We calculate the net spin moment per atom, formation energy and volume per atom of 14 crystals of space group P-1 that contain oxygen with PBE+U, using VASP 6.6.1, and collect the values in the table below.

```
crystal       net moment per atom (μB)  formation energy (eV/atom)  volume per atom (Å³)
Li3NiIrO5                         0.00                      -1.730                  9.34
Li3V2FeO6                         0.00                      -2.319                  9.41
Li3Cr3FeO8                        0.20                      -2.198                  9.85
Sr2FeB6O12                        0.19                      -2.897                 11.35
Na3Cr6Ag2O12                      0.74                      -1.971                 11.56
La4MgV3O12                        0.15                      -3.335                 12.52
Ni3PtBi2O8                        0.14                      -1.218                 12.95
KCrSi3O8                          0.23                      -2.939                 13.16
VMnBiO5                           0.62                      -2.149                 14.99
LiNiI3O9                          0.00                      -1.088                 15.18
NaFeGe3O8                         0.00                      -2.036                 15.35
RbCrAsO4                          0.57                      -1.971                 17.59
K6CoGe2O8                         0.18                      -1.950                 18.96
CsMnMo2O8                         0.00                      -2.144                 20.12
```

Sorting by formation energy leaves the net spin moment per atom without a recognizable pattern. The 4 crystals that contain chromium have a mean net spin moment per atom of 0.43 μB, the others a mean of 0.13 μB. Na3Cr6Ag2O12 and K6CoGe2O8 have nearly the same formation energy (-1.971 eV/atom and -1.950 eV/atom) but clearly different values of the net spin moment per atom (0.74 μB and 0.18 μB).